The mean nearest-neighbour distance and minimum direct gap of crystals that contain tin

Listed below are 9 crystals that contain tin together with their mean nearest-neighbour distance and minimum direct gap, as calculated in VASP 6.6.1 at the PBEsol level. The column of mean atomic masses needs no calculation, since it comes straight from the formula.

```
crystal              mean nearest-neighbour distance (Å)  mean atomic mass (u)  minimum direct gap (eV)
Mg2HfSnO6 (R3)                                      2.04                    44                    3.454
Mg3ZnSi2Sn2O12 (P1)                                 1.84                    31                    2.422
Mg3Sn2O5 (I4/mmm)                                   2.10                    39                    1.150
BaTi2SnO7 (Imma)                                    2.02                    42                    1.119
BaSn2PbO6 (Pm)                                      2.17                    68                    1.059
ZnSnP2 (I-42d)                                      2.40                    62                    0.817
BeSnAs2 (I-42d)                                     2.35                    69                    0.796
CdSn2PbS4 (C2/m)                                    2.76                    86                    0.646
TaSn2BiO6 (Fm-3m)                                   2.21                    72                    0.545
```

The mean atomic mass and the minimum direct gap tend to move in opposite directions: a higher mean atomic mass mostly goes with a smaller minimum direct gap. Compare Mg2HfSnO6 with Mg3Sn2O5. The mean atomic mass is 44 u for Mg2HfSnO6 and 39 u for Mg3Sn2O5, so Mg2HfSnO6 has the higher mean atomic mass, but its minimum direct gap is larger: 3.454 eV against 1.150 eV. For the minimum direct gap, the extremes are Mg2HfSnO6 (3.454 eV) and TaSn2BiO6 (0.545 eV), the former being the largest and the latter the smallest. The mean minimum direct gap is 2.342 eV among the 3 crystals that contain magnesium and 0.830 eV among those that do not. Calculations of this kind do not show whether all of these crystals can actually be made, and some of them exist only on paper.